## Maximum shift of a host atom, outward shift of the neighbours and defect formation energy for a set of point defects in crystals that contain nitrogen

Here are calculated values for 10 point defects in crystals that contain nitrogen, covering maximum shift of a host atom, outward shift of the neighbours and defect formation energy, obtained with PBEsol using Quantum ESPRESSO 7.5.

```
crystal   crystal structure                                               defect  max. shift of a host atom (Å)  mean outward shift of neighbours (Å)  defect formation energy (eV)
TiNb7N8                Pmm2            N vacancy (site 1 of 4), cell of 31 atoms                          0.046                                   0.0                          3.18
ZrTi2N3              I4/mmm  N vacancy (next to 2 Ti and 4 Zr), cell of 29 atoms                          0.073                                   0.0                          3.16
Sc3InN4                R-3m  N vacancy (next to 3 In and 3 Sc), cell of 31 atoms                          0.085                                   0.0                          2.07
Zr2Hf3N5               Immm           Hf vacancy (site 1 of 2), cell of 29 atoms                          0.102                                   0.1                          2.83
TaNbN2                 Imm2                         Nb vacancy, cell of 35 atoms                          0.108                                   0.1                          4.03
ZrTiN2                 R-3m                         Ti vacancy, cell of 27 atoms                          0.116                                   0.1                          3.51
YSc2N3               P4/mmm     Y-on-Sc antisite (site 2 of 3), cell of 48 atoms                          0.127                                   0.1                          0.44
LaY3N4                 Cmmm   N vacancy (next to 1 La and 5 Y), cell of 31 atoms                          0.128                                   0.1                          3.02
YScInN3                Imm2                         In vacancy, cell of 29 atoms                          0.153                                   0.1                          4.91
TiMoN2                 P3m1           Mo vacancy (site 1 of 2), cell of 31 atoms                          0.254                                   0.1                          2.46
```

Of all the entries, the Mo vacancy in TiMoN2 shows the largest maximum shift of a host atom (0.254 Å) and the N vacancy in TiNb7N8 the smallest (0.046 Å). On the whole, a larger outward shift of the neighbours goes along with a larger maximum shift of a host atom in this set.